Calculated change in volume per atom, distance to the site's neighbours and density of states near the Fermi level of point defects in crystals that contain lithium

All entries in the table below, the change in volume per atom, distance to the site's neighbours and density of states near the Fermi level of 13 point defects in crystals that contain lithium, are results of calculations with LDA performed in VASP 6.6.1.

| crystal | crystal structure | defect | change in volume (%) | mean distance to neighbours (Å) | DOS within 0.4 eV of the Fermi level (states/eV per atom) |
|---|---|---|---|---|---|
| LiAg7 | Fm-3m | 3.57% In | 0.8 | 2.844 | 0.27 |
| Li2AlAg | F-43m | Zn-doped, cell of 32 atoms | -0.3 | 2.640 | 0.33 |
| Li4Mg3Cd | R-3m | 16.7% Au | -5.0 | 2.938 | 0.36 |
| LiAlPI | R3m | Mg-doped, cell of 28 atoms | 2.8 | 2.484 | 0.19 |
| LiGa2Ir | I4/mmm | 25% Pd, +1.5% biaxial strain in the (001) plane | 0.5 | 2.783 | 0.36 |
| LiInO | P4/mmm | 12.5% Mg, −1.5% biaxial strain in the (001) plane | 2.2 | 2.023 | 0.13 |
| Li | hcp | Cd-doped, cell of 48 atoms | -1.5 | 2.908 | 0.46 |
| LiZrSiP | P4/nmm | Cd-doped, cell of 32 atoms | 1.6 | 2.563 | 0.23 |
| LiCd | Fd-3m | Ga-doped, cell of 32 atoms | 0.2 | 2.789 | 0.30 |
| Li5ScTeN2 | P4/mmm | Co-doped, cell of 36 atoms | -1.3 | 1.861 | 0.18 |
| LiHg3 | P6_3/mmc | Ag-doped, cell of 24 atoms | 0.4 | 3.023 | 0.27 |
| Li4HgRh2Si | R3m | Ga-doped, cell of 32 atoms | 0.9 | 2.543 | 0.37 |
| LiInTeO | Pmm2 | Sn-doped, cell of 32 atoms | 0.4 | 2.246 | 0.18 |

The density of states near the Fermi level spans a range from 0.13 states/eV per atom for LiInO with 12.5% Mg to 0.46 states/eV per atom for Cd-doped Li. On the whole, the distance to the site's neighbours is larger in crystals whose density of states near the Fermi level is higher, although not in every case. The tendency breaks down for Ga-doped Li4HgRh2Si and Ag-doped LiHg3: Ga-doped Li4HgRh2Si has the higher density of states near the Fermi level of the two (0.37 states/eV per atom against 0.27 states/eV per atom), yet its distance to the site's neighbours (2.543 Å) is smaller than that of Ag-doped LiHg3 (3.023 Å).